For 10 nickel-doped crystals that contain tin, the change in volume per atom, distance to the site's neighbours and substitution energy were calculated with r2SCAN using the unnamed code, and the results are given below.

```
crystal    crystal structure                      defect  change in volume (%)  mean distance to neighbours (Å)  substitution energy (eV)
CoCuSn4               P4/mmm  Ni-doped, cell of 24 atoms                 −1.22                            2.694                    −0.725
CuSn               NiAs type  Ni-doped, cell of 32 atoms                 −0.69                            2.605                    −0.544
MnCo2Sn              Heusler  Ni-doped, cell of 32 atoms                  0.37                            2.601                    −0.531
CoSn2                 I4/mcm  Ni-doped, cell of 24 atoms                  0.41                            2.733                    −0.423
AuSn               NiAs type  Ni-doped, cell of 32 atoms                 −2.13                            2.703                    −0.011
Au2PdSn3                R-3c  Ni-doped, cell of 24 atoms                 −1.19                            2.709                     0.793
PtSn2               fluorite  Ni-doped, cell of 24 atoms                 −1.32                            2.731                     1.015
SnS                     Pnma  Ni-doped, cell of 32 atoms                 −0.75                            2.218                     1.033
Cu2ZnSnS4                I-4  Ni-doped, cell of 32 atoms                 −1.00                            2.253                     1.213
CaLiSn                 P-6m2  Ni-doped, cell of 36 atoms                 −1.11                            2.676                     1.299
```

Among the listed crystals, the substitution energy of Ni-doped CaLiSn is highest and that of Ni-doped CoCuSn4 is lowest, with 1.299 eV and −0.725 eV respectively. Within this set of crystals, the distance to the site's neighbours cannot be inferred from the substitution energy, since no clear connection between the two is present. When the table is divided into the 3 crystals that contain cobalt and the rest, mean values of the substitution energy of −0.560 eV and 0.685 eV are found.

The defect energies are calculated for neutral defects, with atoms exchanged with the pure elements.